For 13 films with (100) faces, the work function and density of states near the Fermi level were calculated with PBE using Quantum ESPRESSO, and the results are given below. The crystal structures had been relaxed with LDA before these calculations.

```
crystal          crystal structure                    film  work function (eV)  DOS within 0.2 eV of the Fermi level (states/eV per atom)
Pt4Si2GePb(100)                  –  7 Å, Pb at the surface                4.36                                                      0.389
Pt2SiGe(100)                     –  7 Å, Ge at the surface                4.79                                                      0.389
InAu3(100)                    Pmmn                   9.4 Å                4.80                                                      0.399
ZrTiSi3Ge(100)                  C2                   8.6 Å                4.03                                                      0.447
LaNiBN(100)                 P4/nmm                   3.7 Å                2.72                                                      0.546
Hf2Si(100)                  I4/mcm                   9.7 Å                3.06                                                      0.692
VO2(100)                    rutile                  13.6 Å                5.62                                                      0.705
Mn3P2Te(100)                     –  8 Å, Te at the surface                4.38                                                      0.735
Ti3MoN2(100)                  Imm2                   6.2 Å                3.67                                                      0.742
Al2W(100)                     Cmmm                   7.3 Å                4.46                                                      0.756
TaRe(100)                     Cmmm                   9.4 Å                3.99                                                      0.862
TaWMo(100)                    Fmm2                   7.9 Å                4.10                                                      0.956
MnP(100)                         –   8 Å, P at the surface                4.91                                                      0.992
```

In this table, the work function and the density of states near the Fermi level show no clear relation. On average, the density of states near the Fermi level is 0.408 states/eV per atom for the 3 crystals that contain germanium and 0.738 states/eV per atom for the rest.